Minimum direct gaps of crystals that contain bismuth

The table lists the minimum direct gaps of 10 crystals that contain bismuth, calculated with HSE06@PBE in GPAW. All structures were first relaxed with PBE+D3(BJ), a method other than the one used here. The column for mean atomic mass is derived from the formula, not from the calculations.

```
crystal,structure,mean atomic mass (u),minimum direct gap (eV)
Bi2Te3,Pnma,160.2,0.7
BiI3,R-3,147.4,3.0
Bi3SbTe5Se,Pm,146.6,0.5
Bi2Se3,Pnma,131.0,1.4
GaInBiCl,P6_3mc,107.2,0.2
Bi2S3,Pnma,102.8,1.8
BiSCl,Pnma,92.2,2.5
Bi4BrCl3O4,Amm2,90.5,3.4
BiClO,Pnma,86.8,4.4
AlBiO3,R3c,56.8,4.0
```

A higher mean atomic mass generally goes with a smaller minimum direct gap, although not in every case. The tendency does not hold for BiI3 and GaInBiCl. Although BiI3 has a higher mean atomic mass, 147.4 u compared with 107.2 u, its minimum direct gap of 3.0 eV is larger than the 0.2 eV of GaInBiCl. A mean minimum direct gap of 3.9 eV is found for the 3 crystals that contain oxygen, while the other crystals average 1.4 eV.